Density of states near the Fermi level, degree of spin polarisation near the Fermi level and maximum atomic spin moment of crystals that contain silver

Below are 7 crystals that contain silver with their density of states near the Fermi level, degree of spin polarisation near the Fermi level and maximum atomic spin moment. All values were calculated in VASP 6.6.1 at the AM05 level.

```
crystal            DOS within 0.2 eV of the Fermi level (states/eV per atom)  degree of spin polarisation (%)  max. spin moment of an atom (μB)
MnAgPtGe (F-43m)                                                       0.359                                2                             3.748
K2FeAgH6 (P4/mmm)                                                      0.493                               81                             1.885
MnFeAgGe (F-43m)                                                       0.650                               14                             3.233
MnAg2N2 (P-3m1)                                                        0.414                               36                             2.452
MnCoAgGe (F-43m)                                                       0.815                               28                             3.388
MnNiAgGe (F-43m)                                                       0.457                                1                             3.606
CoCu2Ag (Pmm2)                                                         0.895                               62                             1.513
```

The largest maximum atomic spin moment in the table is that of MnAgPtGe (3.748 μB), the smallest that of CoCu2Ag (1.513 μB). In crystals whose degree of spin polarisation near the Fermi level is higher, the maximum atomic spin moment is mostly smaller.

MnAgPtGe goes against this: its degree of spin polarisation near the Fermi level is higher than that of MnNiAgGe (2 % against 1 %), yet its maximum atomic spin moment of 3.748 μB is larger than the 3.606 μB of MnNiAgGe. Mean maximum atomic spin moment: 3.494 μB for the 4 crystals that contain germanium, 1.950 μB for the rest.